# Calculated distance to the site's neighbours and change in volume per atom for point defects in crystals that contain indium

I ran PET-OMat-S calculations in UPET 0.3.1 on 8 point defects in crystals that contain indium to get their distance to the site's neighbours and change in volume per atom. The table gives the results.

| crystal | crystal structure | defect | mean distance to neighbours (Å) | change in volume (%) |
|---|---|---|---|---|
| InSb | I-4m2 | 25% Pb, +1.5% biaxial strain in the (001) plane | 3.016 | 3.930 |
| Ga3In2Sb5 | R3m | Pb-doped, cell of 30 atoms | 2.946 | 1.147 |
| InN | wurtzite | 5.56% Pb | 2.242 | 1.085 |
| InAuGe2N4 | I-4 | Zn-doped, cell of 32 atoms | 2.161 | −1.056 |
| Ti3In | P6_3/mmc | Zr-doped, cell of 24 atoms | 3.001 | 1.405 |
| InRh | CsCl type | 6.25% Ni | 2.778 | −0.368 |
| ZnIn2Se4 | I-4 | Sn-doped, −1% biaxial strain in the (001) plane, cell of 35 atoms | 2.620 | −0.020 |
| Ga2InN3 | P6_3mc | C-doped, cell of 36 atoms | 2.072 | 0.529 |

There is a tendency for the change in volume per atom to be larger in crystals whose distance to the site's neighbours is larger, but it does not hold for every pair. InRh with 6.25% Ni does not fit this: its distance to the site's neighbours is larger than that of InN with 5.56% Pb (2.778 Å against 2.242 Å), yet its change in volume per atom is smaller (−0.368 % against 1.085 %). Mean distance to the site's neighbours: 2.158 Å over the 3 crystals that contain nitrogen, 2.872 Å over the rest.